# Volume per atom and density across crystals that contain bismuth

We ran r2SCAN in VASP 6.6.1 on 12 crystals that contain bismuth. What came out is the volume per atom and density you see in the table. The mean atomic mass is just the formula, worked out. No calculation needed.

| crystal | volume per atom (Å³) | mean atomic mass (u) | density (g/cm³) |
|---|---|---|---|
| KZnBi (P4/nmm) | 30.70 | 104.49 | 5.652 |
| YBi2 (Cmcm) | 29.76 | 168.96 | 9.427 |
| NbFeBi (half-Heusler) | 18.42 | 119.24 | 10.749 |
| ScNiBi (half-Heusler) | 20.02 | 104.21 | 8.645 |
| Au3BiS4 (C2/m) | 21.69 | 116.02 | 8.882 |
| BiTeF (P6_3mc) | 27.80 | 118.53 | 7.080 |
| NaBiO3 (R-3) | 14.32 | 55.99 | 6.495 |
| Ba2SrCaAg4Bi4 (C2/m) | 30.90 | 139.15 | 7.477 |
| SrPd2BiAs (I4mm) | 23.04 | 116.87 | 8.425 |
| InAu3BiSb (Cmme) | 23.92 | 172.75 | 11.990 |
| CsBiF6 (R-3) | 18.43 | 56.98 | 5.134 |
| Bi2O3 (P31c) | 16.00 | 93.19 | 9.675 |

Now compare the volume per atom with the mean atomic mass. A larger volume per atom mostly comes with a higher mean atomic mass. But look at KZnBi and NbFeBi. KZnBi has the larger volume per atom, 30.70 Å³ against 18.42 Å³. Yet its mean atomic mass is lower: 104.49 u against 119.24 u. Which crystal has the largest volume per atom? That's Ba2SrCaAg4Bi4, at 30.90 Å³. The smallest belongs to NaBiO3, at 14.32 Å³.

Keep this in mind: some of these crystals exist only on paper. Calculations of this kind do not show which ones can be made.